### Table of densities of states near the Fermi level for crystals of space group Pmm2

Calculations with PBE, carried out in Elk 10.4.9, gave the densities of states near the Fermi level of 8 crystals of space group Pmm2 shown in the table. All crystal structures had been relaxed with PBEsol before these calculations. The values of mean atomic mass were taken from the formulas and were not part of the computed results. Calculations of this kind do not show whether all of these crystals can be made, and some of them exist only on paper.

| crystal | mean atomic mass (u) | DOS within 0.2 eV of the Fermi level (states/eV per atom) |
|---|---|---|
| Ti2AuPd | 99.78 | 1.124 |
| Zn3BiP | 87.22 | 0.243 |
| WMoN2 | 76.95 | 0.514 |
| HfMoN2 | 75.61 | 0.083 |
| VWC2 | 64.70 | 0.724 |
| Ti2TaVSi4 | 55.00 | 0.580 |
| Ti3TaSi3Ge | 60.18 | 0.601 |
| YTlCdN2 | 86.74 | 0.043 |

The data gave no indication that the mean atomic mass and the density of states near the Fermi level were related. For the 3 crystals that contain titanium, the density of states near the Fermi level averaged 0.768 states/eV per atom. The other crystals averaged 0.321 states/eV per atom. Among these crystals, the density of states near the Fermi level reached its maximum of 1.124 states/eV per atom for Ti2AuPd and its minimum of 0.043 states/eV per atom for YTlCdN2.